Mean nearest-neighbour distance, transverse speed of sound and Young's modulus of crystals that contain tantalum

Calculated values of mean nearest-neighbour distance, transverse speed of sound and Young's modulus for 9 crystals that contain tantalum follow. Method: PBEsol, program: CP2K. Calculations of this kind do not show whether all of these crystals can be made. Some of them exist only on paper.

```
crystal	mean nearest-neighbour distance (Å)	transverse speed of sound (km/s)	Young's modulus (GPa)
TaNbRu2 (P4/mmm)	2.700	2.7	246.1
BaTaNO2 (P4/mmm)	2.213	3.9	334.9
Na2TaNbO6 (Fm-3m)	2.128	4.5	293.9
TaSi2B (P3m1)	2.292	3.1	184.6
TaC (NiAs type)	2.261	3.6	464.0
TaCoSi (half-Heusler)	2.415	3.5	311.2
TaAl (Cmmm)	2.802	2.6	185.1
TaPt3 (Cu3Au type)	2.794	2.1	243.9
TaPbNO2 (P4/mmm)	2.181	3.3	296.9
```

Crystals with a larger mean nearest-neighbour distance mostly have a lower transverse speed of sound. TaC and TaPbNO2 go against this: TaC has the larger mean nearest-neighbour distance (2.261 Å against 2.181 Å), yet its transverse speed of sound is higher, 3.6 km/s against 3.3 km/s.